**Table of maximum zone-centre phonon frequency without LO shift, volume per atom and minimum optical phonon frequency for crystals that contain gold**

For 6 crystals that contain gold, the table gives the maximum zone-centre phonon frequency without LO shift, volume per atom and minimum optical phonon frequency as calculated with PBE+D3(BJ) in GPAW.

| crystal | structure | max. phonon at Γ, no LO shift (cm⁻¹) | volume per atom (Å³) | min. optical phonon at Γ (cm⁻¹) |
|---|---|---|---|---|
| Au2SO4 | Fddd | 1013.1 | 16.5 | 21.77 |
| Au2WS4 | P-42m | 424.4 | 24.2 | 35.59 |
| Li3Au | Fm-3m | 402.3 | 14.4 | 201.96 |
| AuCl | P4_2/ncm | 335.5 | 24.8 | 26.36 |
| AuBr | P4_2/ncm | 242.4 | 27.6 | 21.44 |
| AuI | P4_2/ncm | 201.0 | 31.6 | 18.09 |

Of all the crystals listed, AuI has the largest volume per atom (31.6 Å³) and Li3Au the smallest (14.4 Å³). On the whole, the volume per atom is smaller where the minimum optical phonon frequency is higher. Against this tendency, Au2WS4 has a higher minimum optical phonon frequency than Au2SO4 (35.59 cm⁻¹ against 21.77 cm⁻¹) and still a larger volume per atom (24.2 Å³ against 16.5 Å³).